For 17 crystals that contain tellurium, the table gives the band gap, effective hole mass and volume per atom obtained from rev-vdW-DF2 calculations in VASP 6.6.1. The mean atomic mass is not a calculated result but follows from the formula.

```
crystal            band gap (eV)  mean atomic mass (u)  hole mass (mₑ)  volume per atom (Å³)
AlGaIn2Te4 (P3m1)          0.360                104.59           0.160                33.560
W2TeSe3 (Pmn2_1)           0.845                122.03           1.023                21.860
BiSbTeSe2 (P2/m)           0.327                123.26           0.152                29.867
Bi4Te3O3 (R3m)             0.328                126.67           0.190                24.314
Sc2BiSbTe6 (Pm)            0.482                118.63           0.447                31.466
Ge4Te3Se (Pm)              0.332                 94.04           0.144                26.686
Zn2TeS (P-4m2)             0.838                 72.60           0.220                24.111
Ga4Te2SeS (Cm)             0.404                 80.64           0.283                27.051
ScGe2SbTe5 (P3m1)          0.405                105.55           0.131                29.166
TeBr2 (rutile)             0.642                 95.80           0.572                40.572
Sb4Te3S3 (Cm)              0.527                 96.60           0.211                28.352
WMo3Te3Se3S2 (Pm)          0.658                 96.29           1.328                21.667
Mg2TeS (P-4m2)             1.645                 52.07           0.594                27.794
W3Te5S (Cm)                0.821                135.73           1.341                24.524
TlAgTeO3 (Iba2)            2.043                 81.31           4.429                17.738
TeI2 (rutile)              0.513                127.13           0.475                47.172
W4Te7S (Pm)                0.642                138.38           1.887                24.614
```

Among these crystals, TlAgTeO3 has the largest effective hole mass, at 4.429 mₑ, while ScGe2SbTe5 has the smallest, at 0.131 mₑ. In general, a larger band gap goes with a larger effective hole mass in this table. An exception is ScGe2SbTe5 against Bi4Te3O3: ScGe2SbTe5 has the larger band gap of the two (0.405 eV against 0.328 eV), yet its effective hole mass of 0.131 mₑ is smaller than that of Bi4Te3O3 (0.190 mₑ). Another exception is Mg2TeS compared with W4Te7S. Although the band gap of Mg2TeS is larger (1.645 eV versus 0.642 eV), its effective hole mass (0.594 mₑ) is smaller than that of W4Te7S (1.887 mₑ).